**Crystals that contain aluminium: elastic constant C12 and minimum direct gap**

Each row is one of 6 crystals that contain aluminium. The columns give the elastic constant C12 and minimum direct gap. These were calculated in VASP 6.6.1 with optB86b-vdW.

```
crystal    structure  C12 (GPa)  minimum direct gap (eV)
AlN        rock salt      167.5                      5.7
AlN      zinc blende      154.6                      4.1
Sc2AlN3        P-3m1      122.7                      1.8
AlP      zinc blende       64.2                      3.2
AlAs     zinc blende       52.2                      1.9
AlSb     zinc blende       38.7                      1.4
```

The elastic constant C12 and the minimum direct gap tend to rise together. A higher elastic constant C12 mostly goes with a larger minimum direct gap. One exception is Sc2AlN3. It has a higher elastic constant C12 than AlP (122.7 GPa against 64.2 GPa), but a smaller minimum direct gap (1.8 eV against 3.2 eV). The elastic constant C12 is highest for AlN (rock salt) (167.5 GPa) and lowest for AlSb (38.7 GPa).